Crystals of space group Fm-3m: lattice parameter a and formation energy

The table gives lattice parameter a and formation energy of 13 crystals of space group Fm-3m. These are calculated values, obtained with PET-OMat-S+D3(BJ) in UPET 0.3.1.

```
crystal,a (Å),formation energy (eV/atom)
Cs2LiBiCl6,10.56,-1.899
Rb2ScTlCl6,10.96,-2.106
Rb2SnBr6,10.71,-1.514
Cs2SnBr6,10.92,-1.564
Cs2InAgCl6,10.51,-1.664
Cs2ScTlCl6,11.04,-2.171
Cs2GePbI6,12.20,-1.193
Ag2SnBr6,10.18,-0.482
Cs2GePbCl6,10.94,-1.702
Ca6SbAsN2,9.51,-1.214
Cs2GePbBr6,11.46,-1.463
Cs2CaZnBr6,10.97,-1.859
Cs2InAgBr6,11.04,-1.417
```

No clear link between the formation energy and the lattice parameter a appears in these results. Mean formation energy: −1.908 eV/atom for the 5 crystals that contain chlorine, −1.338 eV/atom for the rest. The series Cs2GePbCl6 −1.702 eV/atom, Cs2GePbBr6 −1.463 eV/atom, Cs2GePbI6 −1.193 eV/atom replaces one element by the next one down its group. Each step raises the formation energy.